The following table lists 9 films with (0001) faces together with their density of states near the Fermi level and work function, values that were obtained from optB88-vdW calculations carried out in SIESTA. The geometries were not relaxed anew here, but taken from an earlier relaxation with PBEsol.

| crystal | crystal structure | film | DOS within 0.2 eV of the Fermi level (states/eV per atom) | work function (eV) |
|---|---|---|---|---|
| VAl3O6(0001) | – | 9 Å, V at the surface | 0.509 | 3.249 |
| V2O3(0001) | R-3c | 4.7 Å | 0.655 | 2.954 |
| Fe3Sn(0001) | – | 8 Å, Sn at the surface | 0.727 | 4.474 |
| Fe6GeSn(0001) | – | 8 Å, Ge at the surface | 0.748 | 4.519 |
| CoNiCu(0001) | – | 12 Å, Cu at the surface | 1.044 | 5.185 |
| CoNiPt(0001) | – | 12 Å, Pt at the surface | 1.129 | 5.461 |
| Zr(0001) | hcp | 12.8 Å | 1.252 | 3.784 |
| CoNi2(0001) | – | 12 Å, Ni at the surface | 1.277 | 4.910 |
| CoNiRu(0001) | – | 12 Å, Ru at the surface | 1.376 | 5.241 |

The work function and the density of states near the Fermi level broadly move together in this set, so that crystals with a larger work function mostly show a higher density of states near the Fermi level as well. An exception can be seen in Fe6GeSn(0001) compared with Zr(0001), since Fe6GeSn(0001) has a larger work function (4.519 eV as opposed to 3.784 eV) but a lower density of states near the Fermi level (0.748 states/eV per atom as opposed to 1.252 states/eV per atom).